# Crystals of space group Pm: band gap and effective electron mass

The data cover 14 crystals of space group Pm. Their band gap and effective electron mass were computed in the unnamed plane-wave code at the r2SCAN level. The structures used here come from an earlier relaxation with PBEsol.

```
crystal	band gap (eV)	electron mass (mₑ)
Ca4BrClF6	5.7	0.62
BaCaHf2O6	4.1	0.58
La2LuScO6	3.8	0.70
BaCaZr2O6	3.7	0.61
La2LuAlO6	3.7	0.61
Si4GeSnN8	3.3	0.42
Si2Ge3SnN8	2.7	0.31
BaCaTi2O6	2.6	0.73
Si2GeSn3N8	1.8	0.26
Hf2GeN4	1.7	0.42
SiGeSn4N8	1.3	0.19
HfSn2N4	1.1	0.24
GeSn2N4	0.9	0.16
GeSn5N8	0.7	0.14
```

The largest value of the effective electron mass is 0.73 mₑ, for BaCaTi2O6. The smallest is 0.14 mₑ, for GeSn5N8. Crystals with a larger effective electron mass mostly have a larger band gap as well. This is a tendency, and exceptions occur. BaCaTi2O6 and BaCaHf2O6 go against this tendency. BaCaTi2O6 has the larger effective electron mass of the two (0.73 mₑ against 0.58 mₑ). Yet its band gap is smaller (2.6 eV against 4.1 eV).